None of the numbers in this table were measured. They are the mean nearest-neighbour distance and density of 8 crystals that contain molybdenum, computed with rev-vdW-DF2 in VASP. The mean atomic mass in the table is not a result of the calculations. It follows directly from the chemical formula.

```
crystal,structure,mean atomic mass (u),mean nearest-neighbour distance (Å),density (g/cm³)
MnMoAs2Cl2,Cm,61.94,2.44,5.3
MoSeS,P-3m1,68.99,2.47,6.1
WMoO6,P2_1/m,46.97,1.79,6.1
NbMoSnSe6,P3m1,86.82,2.63,6.4
NbMoSe4,Cm,84.12,2.56,6.7
TiReMo2Se8,P-6m2,88.15,2.54,7.0
MoSnTe4,P-6m2,120.84,2.91,7.1
ZrWMo2Te6Se2,Pm,115.88,2.67,7.6
```

The largest mean nearest-neighbour distance belongs to MoSnTe4 (2.91 Å), while WMoO6 has the smallest (1.79 Å). Crystals with a higher mean atomic mass tend to have a larger mean nearest-neighbour distance as well. Compare TiReMo2Se8 and NbMoSnSe6: the mean atomic mass is higher for TiReMo2Se8 (88.15 u, against 86.82 u), while the mean nearest-neighbour distance is smaller (2.54 Å, against 2.63 Å).